**Crystals that contain oxygen, with band gaps**

Given below are band gaps of 10 crystals that contain oxygen, as calculated with PBE using VASP. The mean atomic mass is given by the chemical formula alone and was not calculated.

| crystal | structure | mean atomic mass (u) | band gap (eV) |
|---|---|---|---|
| Pb4O | P4/mmm | 169 | 0.00 |
| La2O | P4/mbm | 98 | 0.00 |
| Sr2TeO | R-3m | 80 | 1.10 |
| Sr3O | Cu3Au type | 70 | 0.00 |
| Sn3O4 | C2/m | 60 | 0.00 |
| Be2Cd2O | I4/mmm | 52 | 0.00 |
| HfTi3O8 | Cmmm | 38 | 1.94 |
| Zr2TiO6 | C2/m | 36 | 2.35 |
| MnO2 | CdI2 type | 29 | 1.77 |
| Be2H3O | P-3m1 | 6 | 4.20 |

Where the band gap is larger, the mean atomic mass is usually lower. The trend is not followed by Sr2TeO and Be2Cd2O. The band gap of Sr2TeO is larger (1.10 eV, against 0.00 eV for Be2Cd2O), while the mean atomic mass of Sr2TeO, at 80 u, is higher than the 52 u of Be2Cd2O.